Mean nearest-neighbour distance, minimum direct gap and density for a set of crystals of space group P4/mmm

Using VASP with PBEsol, mean nearest-neighbour distance, minimum direct gap and density were computed for 14 crystals of space group P4/mmm, and these values make up the table below.

```
crystal      mean nearest-neighbour distance (Å)  minimum direct gap (eV)  density (g/cm³)
K2IBr                                      3.406                    4.007              3.0
CsAgPb2Br6                                 3.089                    1.372              4.9
RbAg3IBrCl2                                2.886                    2.029              5.3
BaSrLi2Cl6                                 2.568                    4.288              3.5
LuMgNO                                     2.230                    0.734              8.1
BaCa2Sn3O9                                 2.186                    2.217              5.9
BaSc2ZrO6                                  2.135                    1.330              5.4
Sr3Ti2SnO9                                 2.116                    2.237              5.6
La2LuAlO6                                  2.095                    1.155              7.5
CsScNb2O7                                  2.079                    1.423              4.9
Ti2SiPb3O9                                 2.047                    1.146              8.6
Al2GaInN4                                  2.039                    2.285              6.2
BaZrAl2O6                                  1.998                    2.092              6.0
AlH2F                                      1.727                    3.784              1.9
```

Next, set density against minimum direct gap. On the whole, the crystals with a higher density are those with a smaller minimum direct gap. Compare Al2GaInN4 with CsAgPb2Br6. With 6.2 g/cm³ against 4.9 g/cm³, Al2GaInN4 has the higher density, and still its minimum direct gap is larger: 2.285 eV against 1.372 eV. At the top of the range stands BaSrLi2Cl6, with a minimum direct gap of 4.288 eV. At the bottom stands LuMgNO, with 0.734 eV. The 8 crystals that contain oxygen have a mean minimum direct gap of 1.542 eV. The others average 2.961 eV.